Listed here are 14 lead-doped crystals with their change in volume per atom, distance to the site's neighbours and substitution energy, all calculated at the PET-OMat-S level using UPET.

```
crystal      crystal structure                      defect  change in volume (%)  mean distance to neighbours (Å)  substitution energy (eV)
La3Ga2In3Tl                 P3  Pb-doped, cell of 27 atoms                   1.9                             3.30                      0.17
In3Ag5                   P-3m1  Pb-doped, cell of 32 atoms                   1.6                             3.07                      0.07
MgSi                       P-1  Pb-doped, cell of 36 atoms                   2.1                             3.02                      1.01
Nb3In                    Pm-3n  Pb-doped, cell of 32 atoms                   0.3                             3.02                      0.37
Li5Al4                   P-3m1  Pb-doped, cell of 36 atoms                   2.7                             3.02                      0.45
GaIn3As4                   R3m  Pb-doped, cell of 32 atoms                   2.4                             2.80                      0.87
TaAs                    I4_1md  Pb-doped, cell of 36 atoms                   1.6                             2.77                      3.25
GaAlAs2                 Pmn2_1  Pb-doped, cell of 32 atoms                   2.4                             2.75                      1.75
BaRh2As2                I4/mmm  Pb-doped, cell of 25 atoms                   2.2                             2.73                      1.21
SnS2                  I4_1/amd  Pb-doped, cell of 24 atoms                   1.7                             2.71                      1.22
Ca2NbBiO6                 Amm2  Pb-doped, cell of 40 atoms                   0.1                             2.60                      3.82
Sc3GaO6                    R-3  Pb-doped, cell of 40 atoms                   3.7                             2.31                      7.57
InN                   wurtzite  Pb-doped, cell of 36 atoms                   1.1                             2.24                      1.58
Mg2ScGa3O8                  Cm  Pb-doped, cell of 28 atoms                   6.2                             2.20                      4.30
```

In this table there is no clear relation between substitution energy and change in volume per atom. The change in volume per atom ranges from 0.1 % for Pb-doped Ca2NbBiO6 to 6.2 % for Pb-doped Mg2ScGa3O8. Averaged over the 5 crystals that contain gallium, the change in volume per atom is 3.3 %. For the others it is 1.5 %. Defect energies refer to neutral defects, with atoms exchanged with the pure elements.